For 13 crystals of space group R3m that contain sulfur, the band gap, density and volume per atom were calculated with r2SCAN, using VASP, and the results are collected in the table. No calculation enters the mean atomic mass, which follows from the composition given by each formula.

| crystal | band gap (eV) | density (g/cm³) | volume per atom (Å³) | mean atomic mass (u) |
|---|---|---|---|---|
| TiRe3Te4S4 | 0.00 | 7.7 | 22.446 | 103.8 |
| CuGeAsS | 0.00 | 5.0 | 20.049 | 60.8 |
| NbTeS | 0.00 | 5.8 | 24.090 | 84.2 |
| NbGaCS | 0.00 | 6.2 | 13.809 | 51.7 |
| CuSbS2 | 0.00 | 4.7 | 21.802 | 62.4 |
| Hg5Se4S | 0.00 | 7.7 | 28.966 | 135.1 |
| ZnHgS2 | 0.78 | 6.0 | 22.650 | 82.5 |
| NaAlSeS | 1.46 | 2.6 | 25.408 | 40.3 |
| CdS | 1.56 | 4.7 | 25.464 | 72.2 |
| TaCu3Se3S | 1.82 | 6.0 | 22.266 | 80.1 |
| MgAl3InCdS8 | 2.30 | 3.5 | 20.044 | 42.1 |
| Mg2Zn2SeS3 | 2.40 | 3.4 | 21.833 | 44.3 |
| MgZn2S3 | 2.98 | 3.4 | 20.543 | 41.9 |

If only the 3 crystals that contain magnesium are taken, the mean band gap is 2.56 eV. For the crystals that remain it is 0.56 eV. As a rule, where the band gap is larger, the density is lower. TaCu3Se3S and CuSbS2 go against this tendency: TaCu3Se3S has the larger band gap (1.82 eV against 0.00 eV), yet its density is higher, 6.0 g/cm³ against 4.7 g/cm³.